Calculations with PBEsol in SIESTA 5.4.2 supply the ionisation energy and electron affinity of 10 films with (11-20) faces, and the table collects the results. The structures used here were not relaxed with the same method but had been relaxed beforehand with PBE.

| crystal | crystal structure | film | ionisation energy (eV) | electron affinity (eV) |
|---|---|---|---|---|
| WO3(11-20) | P6/mmm | 8.7 Å | 6.80 | 6.27 |
| Rb2LiFeF6(11-20) | P-3m1 | 9.1 Å | 5.72 | 5.02 |
| ZnSnN2(11-20) | R3m | 10.2 Å | 4.92 | 4.80 |
| Cs2PtI3Cl3(11-20) | R3m | 16.1 Å | 5.74 | 4.67 |
| Al2In3As4P(11-20) | R3m | 6.3 Å | 5.12 | 4.60 |
| InBPN(11-20) | R3m | 10.2 Å | 4.64 | 4.37 |
| CdHgAsI(11-20) | R3m | 9.2 Å | 5.29 | 3.99 |
| Ga3SbAsP(11-20) | P3m1 | 4.1 Å | 5.14 | 3.65 |
| ScAlO3(11-20) | R3c | 7.7 Å | 6.58 | 2.95 |
| MgZrO3(11-20) | R3c | 8.0 Å | 6.39 | 2.72 |

The two ends of the table in electron affinity are WO3(11-20), with 6.27 eV, and MgZrO3(11-20), with 2.72 eV, the former having the largest electron affinity and the latter the smallest electron affinity. No clear trend emerges when the ionisation energy is set against the electron affinity for the crystals listed here.